# Calculated mean nearest-neighbour distance, band gap, ionisation energy and electron affinity of sheets that contain tellurium

This table gives calculated mean nearest-neighbour distance, band gap, ionisation energy and electron affinity for 14 sheets that contain tellurium. The method is r2SCAN, and the calculations were done in VASP 6.6.1.

| crystal | mean nearest-neighbour distance (Å) | band gap (eV) | ionisation energy (eV) | electron affinity (eV) |
|---|---|---|---|---|
| PbSb2Te4 | 3.0940 | 0.99 | 5.3 | 4.275 |
| SnTe2 | 2.9537 | 0.00 | 5.4 | 5.370 |
| Sc2GeTe4 | 2.9008 | 1.15 | 5.6 | 4.487 |
| BiSb3Te3Se3 | 2.8933 | 0.74 | 5.3 | 4.603 |
| Pt2SnTe6 | 2.7188 | 0.53 | 4.9 | 4.388 |
| Zr3Te2Se3S | 2.6961 | 0.32 | 5.2 | 4.919 |
| Zr3HfTe2Se4S2 | 2.6482 | 0.39 | 5.4 | 4.969 |
| ZrHf3Te2Se4S2 | 2.6402 | 0.43 | 5.3 | 4.873 |
| Zr4TeSe3S4 | 2.6251 | 0.60 | 5.9 | 5.251 |
| AlGaTe2 | 2.5662 | 1.64 | 5.2 | 3.523 |
| WMoTe3S | 2.5645 | 1.12 | 5.0 | 3.914 |
| W2Te3S | 2.5638 | 1.17 | 4.9 | 3.757 |
| Pt3Te4S2 | 2.5273 | 0.58 | 4.9 | 4.319 |
| Mo2TeSe2S | 2.4994 | 1.46 | 5.4 | 3.952 |

Among these crystals, SnTe2 has the largest electron affinity (5.370 eV) and AlGaTe2 the smallest electron affinity (3.523 eV). In most pairs of crystals, the one with the larger band gap has the smaller electron affinity.

Compare Zr4TeSe3S4 with ZrHf3Te2Se4S2. With 0.60 eV against 0.43 eV, Zr4TeSe3S4 has the larger band gap. Its electron affinity, however, is larger, at 5.251 eV against 4.873 eV. Sc2GeTe4 and PbSb2Te4 also go against the tendency. Sc2GeTe4 has the larger band gap (1.15 eV against 0.99 eV), yet its electron affinity is larger than that of PbSb2Te4: 4.487 eV against 4.275 eV. Taken as a group, the 4 crystals that contain zirconium have a mean electron affinity of 5.003 eV. The remaining crystals have a mean of 4.259 eV.